### Change in volume per atom, substitution energy and distance to the site's neighbours of molybdenum-doped crystals

We calculated the change in volume per atom, substitution energy and distance to the site's neighbours for 7 molybdenum-doped crystals, using LDA in the unnamed plane-wave code, and collected the results in the table that follows.

| crystal | crystal structure | defect | change in volume (%) | substitution energy (eV) | mean distance to neighbours (Å) |
|---|---|---|---|---|---|
| LaYNb2O8 | C2 | Mo-doped, cell of 24 atoms | -0.232 | 3.257 | 1.8592 |
| ZrHfC | Pmn2_1 | Mo-doped, cell of 24 atoms | -1.736 | 0.616 | 2.1361 |
| TiTaNbC3 | P3m1 | Mo-doped, cell of 24 atoms | -0.686 | 1.462 | 2.1818 |
| TaNbC2 | P-6m2 | Mo-doped, cell of 36 atoms | -0.589 | 0.040 | 2.2095 |
| TaC | WC type | Mo-doped, cell of 36 atoms | -0.530 | 0.100 | 2.2146 |
| Cr3Co3Ir2 | P-6m2 | Mo-doped, cell of 24 atoms | 2.183 | 0.281 | 2.5586 |
| HfAl3 | I4/mmm | Mo-doped, cell of 40 atoms | -1.184 | 1.117 | 2.8027 |

In this table the substitution energy and the change in volume per atom don't show any clear relation to each other. Of the crystals here, 4 contain carbon. Their mean change in volume per atom is -0.885 %, against 0.256 % for the others.